Films with (100) faces that contain antimony: calculated surface energy, electron affinity and ionisation energy

This table collects our PBEsol results for the surface energy, electron affinity and ionisation energy of 10 films with (100) faces that contain antimony. We run all calculations in VASP.

| crystal | crystal structure | film | surface energy (J/m²) | electron affinity (eV) | ionisation energy (eV) |
|---|---|---|---|---|---|
| AlIn2SbP2(100) | Imm2 | 6.3 Å | 0.66 | 4.779 | 4.9 |
| In5SbAs4(100) | I-4m2 | 6.6 Å | 0.55 | 4.549 | 4.7 |
| Al3Ga2Sb5(100) | C2 | 14.6 Å | 0.82 | 4.199 | 4.6 |
| Ga3SbAs2(100) | C2 | 12.4 Å | 0.60 | 4.122 | 4.7 |
| Ga2InSb3(100) | I-4m2 | 8.9 Å | 0.49 | 4.053 | 4.5 |
| In3SbP2(100) | I-4m2 | 8.6 Å | 0.53 | 4.040 | 4.7 |
| AlGa4Sb5(100) | Imm2 | 8.7 Å | 0.58 | 4.037 | 4.6 |
| In3SbAs2(100) | I-4m2 | 8.9 Å | 0.47 | 4.037 | 4.7 |
| In5Sb2As3(100) | I-4m2 | 8.9 Å | 0.48 | 4.015 | 4.6 |
| K5Ba2Sb3(100) | I4/mmm | 11.6 Å | 0.31 | 2.236 | 2.5 |

As a tendency, the table pairs a higher surface energy with a larger electron affinity. AlGa4Sb5(100) and Ga2InSb3(100) go against this tendency. The surface energy of AlGa4Sb5(100) is higher (0.58 J/m² against 0.49 J/m²), yet its electron affinity is smaller (4.037 eV against 4.053 eV). The surface energy is highest for Al3Ga2Sb5(100), at 0.82 J/m², and lowest for K5Ba2Sb3(100), at 0.31 J/m².